Each row is one of 17 point defects in crystals that contain indium, with its change in volume per atom and distance to the site's neighbours as calculated with r2SCAN in VASP 6.6.1.

```
crystal      crystal structure                      defect  change in volume (%)  mean distance to neighbours (Å)
GaInTe2                 P4/mmm                      25% Pb                   2.3                             3.13
In2Pt8As                P4/mmm  Pb-doped, cell of 44 atoms                   0.5                             2.89
AlInSbAs                    Pm  Sn-doped, cell of 32 atoms                   2.2                             2.79
Ga2In2Sb3As                 Cm  Cd-doped, cell of 32 atoms                   0.5                             2.76
Y2Sc2InN5                 R-3m                      20% Se                  12.2                             2.72
GaInSb2                  P-4m2                    12.5% Ge                   0.0                             2.71
Al2In4Sb3P3                 Cm                    16.7% Ge                   0.4                             2.68
In4As3P                  P-4m2  Cd-doped, cell of 32 atoms                  −0.2                             2.61
In4SbAs2P                  R3m  Si-doped, cell of 32 atoms                  −1.9                             2.57
In8P3N5                   P3m1                     11.1% S                   0.0                             2.56
Ga3In2Sb5                 Imm2                      10% Ge                  −2.5                             2.48
In4PN3                   P-43m  Ge-doped, cell of 32 atoms                   0.9                             2.48
Al4InSb5                   R3m  Si-doped, cell of 30 atoms                  −1.8                             2.47
ScAl2In2N5                 R3m                      25% Cd                   4.5                             2.22
Sc2AlInN4                   Cm                    12.5% Hf                   0.2                             2.22
Al2InN3                   P3m1                    6.25% Pb                   2.8                             2.20
Al2GaInO6                   R3  Mo-doped, cell of 40 atoms                   2.9                             2.10
```

- Sorting these crystals by distance to the site's neighbours tells us nothing clear about their change in volume per atom.
- Here's one grouping: 3 crystals that contain scandium, with a mean change in volume per atom of 5.6 %, and the others, with a mean of 0.4 %.
- If we look down the change in volume per atom column, Y2Sc2InN5 with 20% Se has the largest change in volume per atom, 12.2 %, while Ga3In2Sb5 with 10% Ge has the smallest change in volume per atom, −2.5 %.
- Similar distance to the site's neighbours doesn't mean similar change in volume per atom, as Y2Sc2InN5 with 20% Se (2.72 Å) and Al2In4Sb3P3 with 16.7% Ge (2.68 Å) show with a change in volume per atom of 12.2 % and 0.4 % respectively.